Computed linear thermal expansion coefficient at 300 K and elastic constant C11 for a set of crystals that contain palladium

We calculated the linear thermal expansion coefficient at 300 K and elastic constant C11 of 17 crystals that contain palladium with PBEsol in VASP. The results are collected in the table below.

```
crystal,structure,linear thermal expansion at 300 K (×10⁻⁶/K),C11 (GPa)
PdPt,P4/mmm,9,370
Be5Pd,F-43m,11,352
CoPdO2,R-3m,6,333
PdSi,P2_13,14,195
TiPdGe,half-Heusler,8,193
LiPd,WC type,15,190
ScPd,CsCl type,13,169
ScPdSb,half-Heusler,10,165
LuInPd2,Heusler,14,158
AuPdSn,I4/mmm,14,155
YPdBi,half-Heusler,11,142
MgPdSb,half-Heusler,13,130
PdGe2,fluorite,12,126
MgCuPdSn,F-43m,22,123
Li2InPd,F-43m,18,79
Cs2PdC2,P-3m1,20,34
K2PdBr4,P4/mmm,47,27
```

In general, the linear thermal expansion coefficient at 300 K is smaller where the elastic constant C11 is higher, although there are exceptions. The tendency does not hold for LiPd and PdGe2. For LiPd, the elastic constant C11 is 190 GPa and the linear thermal expansion coefficient at 300 K is 15 ×10⁻⁶/K. For PdGe2, they are 126 GPa and 12 ×10⁻⁶/K. So LiPd has the higher elastic constant C11 but the larger linear thermal expansion coefficient at 300 K. The elastic constant C11 is highest for PdPt, at 370 GPa, and lowest for K2PdBr4, at 27 GPa.